# Mean nearest-neighbour distance and bulk modulus of crystals of space group Pmmn

The table below lists the mean nearest-neighbour distance and bulk modulus of 6 crystals of space group Pmmn, all calculated with PBE in VASP 6.6.1.

```
crystal,mean nearest-neighbour distance (Å),bulk modulus (GPa)
BaSrCl4,3.069,31.34
NiPd,2.549,175.31
ScInN2,2.264,177.16
CaCdF4,2.381,86.22
CuAg2Sn,2.892,85.14
NiSi,2.353,169.53
```

The bulk modulus ranges from 31.34 GPa for BaSrCl4 up to 177.16 GPa for ScInN2. Crystals with a larger mean nearest-neighbour distance mostly have a lower bulk modulus. The trend does not hold for NiPd and CaCdF4. The mean nearest-neighbour distance of NiPd (2.549 Å) exceeds that of CaCdF4 (2.381 Å), while the bulk modulus of NiPd (175.31 GPa) is higher than the 86.22 GPa of CaCdF4. The mean nearest-neighbour distance barely separates CaCdF4 (2.381 Å) from NiSi (2.353 Å). The bulk modulus does, with 86.22 GPa against 169.53 GPa.